We look at 10 crystals of the CsCl type. Their density and volume per atom were calculated with PET-OMAD-S. The code was UPET 0.3.1. The mean atomic mass does not depend on the method. It follows from the formula.

```
crystal  density (g/cm³)  mean atomic mass (u)  volume per atom (Å³)
KCl                2.371                 37.27                 26.10
CsRb               1.882                109.19                 96.35
TiAl               3.972                 37.42                 15.65
VMn                7.707                 52.94                 11.41
GeSb               7.283                 97.19                 22.16
LiBr               3.465                 43.42                 20.81
CdAu              14.078                154.69                 18.25
VRe               14.525                118.58                 13.56
TiGe               6.393                 60.25                 15.65
CuAu              15.288                130.26                 14.15
```

The largest volume per atom in the table belongs to CsRb. The smallest belongs to VMn. There is a tendency here. A larger volume per atom mostly means a lower density.

GeSb and TiAl are one exception. The volume per atom of GeSb is larger (22.16 Å³ against 15.65 Å³). But its density is higher (7.283 g/cm³ against 3.972 g/cm³). The mean atomic mass of GeSb is 97.19 u. For TiAl it is 37.42 u. This is why GeSb is the denser crystal, even with the larger volume per atom. Density depends only on these two quantities. A further exception is CuAu compared with VMn. CuAu has a larger volume per atom (14.15 Å³ vs. 11.41 Å³), but its density is higher (15.288 g/cm³ vs. 7.707 g/cm³). Why is CuAu denser than VMn? Its atoms take up more room, but they are heavier: 130.26 u on average, against 52.94 u. Density is mean atomic mass divided by volume per atom. The higher mass more than makes up for the larger volume.